The calculations used SevenNet-l3i5 as implemented in SevenNet 0.13.0. They were carried out for 12 crystals that contain oxygen. The table gives the resulting minimum optical phonon frequency, maximum zone-centre phonon frequency without LO shift and volume per atom. The mean atomic mass depends only on the formula. It is not an output of the calculations.

| crystal | structure | mean atomic mass (u) | min. optical phonon at Γ (cm⁻¹) | max. phonon at Γ, no LO shift (cm⁻¹) | volume per atom (Å³) |
|---|---|---|---|---|---|
| ZnO | P4_2/mnm | 40.7 | 48.4 | 541.56 | 13.00 |
| MgSnO3 | R-3 | 38.2 | 144.9 | 607.29 | 11.74 |
| Zr3NbO8 | Pmmm | 41.2 | -209.7 | 618.94 | 11.25 |
| ZrTiZn2O6 | R3 | 36.6 | 104.8 | 638.40 | 11.43 |
| Ca6Ti2CoPdO12 | R32 | 31.5 | -126.5 | 652.01 | 12.60 |
| BaCaZr2O6 | P4mm | 45.6 | -66.2 | 746.90 | 15.09 |
| Sr2ZrSnO6 | P4/mbm | 48.1 | -86.2 | 779.99 | 14.09 |
| Ca2In2O5 | I4/mmm | 43.3 | -279.8 | 858.37 | 15.70 |
| RbLaTiO4 | I4mm | 48.0 | -133.6 | 865.60 | 17.10 |
| TaNb2PO10 | P4mm | 39.8 | -211.2 | 1034.70 | 17.11 |
| CsAlSiO4 | P6_3 | 36.0 | 63.8 | 1050.24 | 16.60 |
| NbSi2O6 | C222 | 27.2 | 31.6 | 1098.37 | 17.29 |

The volume per atom ranges from 11.25 Å³ for Zr3NbO8 to 17.29 Å³ for NbSi2O6. In most pairs of crystals, the one with the higher maximum zone-centre phonon frequency without LO shift also has the larger volume per atom. ZrTiZn2O6 and ZnO go against this tendency. ZrTiZn2O6 has the higher maximum zone-centre phonon frequency without LO shift, 638.40 cm⁻¹ against 541.56 cm⁻¹. Yet its volume per atom is smaller, 11.43 Å³ against 13.00 Å³.

In the table, a minus sign marks a frequency as imaginary. Any imaginary frequency means the structure is not stable as given.